### Computed elastic constant C13 and density of crystals that contain magnesium

The table lists elastic constant C13 and density for 7 crystals that contain magnesium, calculated at the SevenNet-l3i5 level with SevenNet 0.13.0. Unlike the other columns, the mean atomic mass follows directly from the formula.

```
crystal	structure	C13 (GPa)	mean atomic mass (u)	density (g/cm³)
Mg5Te4S	R3m	20.0	66	3.4
BaMg2Bi2	P-3m1	25.3	121	5.7
Mg2Pt	P6_222	57.1	81	7.1
Mg3Zn2O5	R-3m	88.7	28	4.8
MgRhP2	R3m	90.9	47	3.8
Mg2Ga3InO8	R-3m	91.2	36	5.2
MgGaHC	P4/mmm	94.6	27	4.2
```

Among these crystals, the highest elastic constant C13 belongs to MgGaHC and the lowest elastic constant C13 to Mg5Te4S. As a rule, though not strictly, the elastic constant C13 falls as the mean atomic mass rises in this table. BaMg2Bi2 and Mg5Te4S go against this tendency: BaMg2Bi2 has the higher mean atomic mass (121 u against 66 u), yet its elastic constant C13 is higher (25.3 GPa against 20.0 GPa).